The lattice parameter c and density of states near the Fermi level listed here for 6 crystals of space group P6/mmm that contain phosphorus are calculated values (PBEsol, the unnamed code).

```
crystal	c (Å)	DOS within 0.2 eV of the Fermi level (states/eV per atom)
TiP2	2.91	0.78
NbP2	2.93	0.69
TaP2	2.90	0.62
ZrP2	3.34	0.60
ScP2	3.44	0.48
AlP2	3.07	0.40
```

Crystals with a higher density of states near the Fermi level tend to have a smaller lattice parameter c. The tendency fails for TiP2 compared with TaP2. Its density of states near the Fermi level is higher (0.78 states/eV per atom against 0.62 states/eV per atom), but its lattice parameter c is larger (2.91 Å against 2.90 Å). The highest density of states near the Fermi level belongs to TiP2, at 0.78 states/eV per atom, and the lowest density of states near the Fermi level to AlP2, at 0.40 states/eV per atom.